### Calculated electron affinity, band gap and ionisation energy for films with (10-10) faces

The table below lists the electron affinity, band gap and ionisation energy of 12 films with (10-10) faces, as calculated with PBEsol in GPAW.

```
crystal        crystal structure                   film  electron affinity (eV)  band gap (eV)  ionisation energy (eV)
C(10-10)                P6_3/mmc        4.3 Å, H-capped                     1.0          2.550                    3.56
BaCl2(10-10)               P-62m                  6.9 Å                     2.3          5.213                    7.53
NaSrAs(10-10)              P-62m                  6.7 Å                     2.7          0.299                    2.96
MgSe(10-10)             wurtzite                  7.3 Å                     3.6          2.732                    6.33
Sn(10-10)               P6_3/mmc        4.0 Å, H-capped                     3.6          1.207                    4.84
AlSb(10-10)             wurtzite                 15.1 Å                     3.7          0.976                    4.72
Ge(10-10)               P6_3/mmc       17.3 Å, H-capped                     3.8          0.314                    4.14
CuH(10-10)              wurtzite                  7.3 Å                     4.1          0.335                    4.42
CdTe(10-10)             wurtzite                 15.8 Å                     4.1          1.131                    5.25
GaInS3(10-10)                R32                  3.7 Å                     4.4          1.861                    6.29
ZnO(10-10)                     –  8 Å, O at the surface                     4.9          0.985                    5.86
CdHgS2(10-10)             P6_3mc                 10.8 Å                     5.0          0.666                    5.68
```

The highest ionisation energy is found for BaCl2(10-10) and the lowest for NaSrAs(10-10). On the whole, the crystals with the higher ionisation energy are also those with the larger band gap. Not every pair follows this pattern. For CdHgS2(10-10) the ionisation energy is 5.68 eV and for C(10-10) it is 3.56 eV, so CdHgS2(10-10) has the higher ionisation energy, yet the band gap of CdHgS2(10-10), 0.666 eV, is smaller than the 2.550 eV of C(10-10).